# Table of bulk modulus, transverse speed of sound and Young's modulus for crystals that contain tantalum

This table gives calculated values of the bulk modulus, transverse speed of sound and Young's modulus for 6 crystals that contain tantalum. All values come from PET-OMAD-S calculations run in UPET.

| crystal | structure | bulk modulus (GPa) | transverse speed of sound (km/s) | Young's modulus (GPa) |
|---|---|---|---|---|
| Ta2SbPS2 | Cm | 89.83 | 2.5 | 132.68 |
| Ti7TaSi8 | Pmmm | 136.48 | 3.1 | 134.97 |
| TaNbSb2 | Pc | 140.35 | 2.5 | 169.79 |
| TaW6Mo | R-3m | 275.70 | 2.5 | 288.67 |
| HfTaN | P31m | 218.66 | 2.8 | 300.07 |
| TaNbC2 | C2/c | 291.31 | 3.6 | 373.10 |

- The highest bulk modulus in the table belongs to TaNbC2 and the lowest bulk modulus to Ta2SbPS2.
- As a tendency, a crystal with a higher bulk modulus also has a higher Young's modulus.
- TaW6Mo and HfTaN go against this tendency. The bulk modulus is 275.70 GPa for TaW6Mo and 218.66 GPa for HfTaN, so it is higher for TaW6Mo, but the Young's modulus of TaW6Mo is lower: 288.67 GPa compared with 300.07 GPa.